## Maximum zone-centre phonon frequency without LO shift and mean nearest-neighbour distance of crystals of two elements

Listed below are 19 crystals of two elements together with their maximum zone-centre phonon frequency without LO shift and mean nearest-neighbour distance, each obtained from a PET-MAD-S 1.6 calculation in UPET 0.3.1.

```
crystal    structure  max. phonon at Γ, no LO shift (cm⁻¹)  mean nearest-neighbour distance (Å)
SrIn3     Cu3Au type                                 142.8                               3.4028
Mg2Pb      CdI2 type                                 248.6                               3.1575
ScBi       rock salt                                 180.2                               3.0105
Sn3Sb5          P4mm                                 154.7                               2.8769
NbTe       NiAs type                                 203.2                               2.8210
Hg3As2         Pn-3m                                 128.6                               2.8054
WMo3            Pmma                                 225.3                               2.7374
W2Mo5           R-3m                                 202.3                               2.7297
PtRh3     Cu3Au type                                 222.5                               2.7138
RhSn       NiAs type                                 203.8                               2.6760
ZrSe2       P4_2/nmc                                 246.6                               2.6478
SrO        rock salt                                 210.3                               2.5823
Ti7Ir           Pm-3                                 313.7                               2.5435
SiGe3           R-3m                                 464.6                               2.4129
SiGe2           Imm2                                 400.1                               2.4097
CaH2        fluorite                                 951.7                               2.3319
InF3       ReO3 type                                 560.0                               2.0660
Ge5C3           Pmm2                                 677.1                               2.0523
ZnO      zinc blende                                 389.5                               1.9710
```

The mean nearest-neighbour distance and the maximum zone-centre phonon frequency without LO shift broadly move in opposite directions: entries whose mean nearest-neighbour distance is larger mostly have a maximum zone-centre phonon frequency without LO shift that is lower. An exception is Mg2Pb compared with W2Mo5: although the mean nearest-neighbour distance of Mg2Pb is larger (3.1575 Å against 2.7297 Å), its maximum zone-centre phonon frequency without LO shift is higher (248.6 cm⁻¹ against 202.3 cm⁻¹). At 951.7 cm⁻¹, the maximum zone-centre phonon frequency without LO shift of CaH2 exceeds that of every other entry, and at 128.6 cm⁻¹, the maximum zone-centre phonon frequency without LO shift of Hg3As2 is below all the rest. Among the crystals that contain germanium, 3 in all, the mean maximum zone-centre phonon frequency without LO shift comes to 513.9 cm⁻¹, whereas the other entries give a mean of 286.5 cm⁻¹.